Listed below are the volume per atom and band gap of 11 crystals that contain oxygen, as calculated using PBE and the VASP code.

```
crystal    structure  volume per atom (Å³)  band gap (eV)
Li2VGaO4        P2/m                  9.19            0.0
Al6WO12          R-3                  9.32            3.1
Zr2TiO6       I4/mmm                 10.62            1.4
Zr2HfNbO8      P-4m2                 11.26            0.0
LuNbO4        Pmc2_1                 12.19            2.9
LiTaO3          C2/m                 12.53            4.3
CdCu2GeO4      P-3m1                 13.80            0.0
HgSb2O6        P-31m                 13.91            0.5
Y2SeO2        I4/mmm                 17.89            2.1
MnHgPb2O4     P4/mmm                 18.21            0.3
Ta3SbO10        P4mm                 19.10            1.3
```

We find no systematic dependence of the band gap on the volume per atom among these crystals. Although Y2SeO2 and MnHgPb2O4 have nearly the same volume per atom (17.89 Å³ and 18.21 Å³), their band gap differs markedly (2.1 eV and 0.3 eV).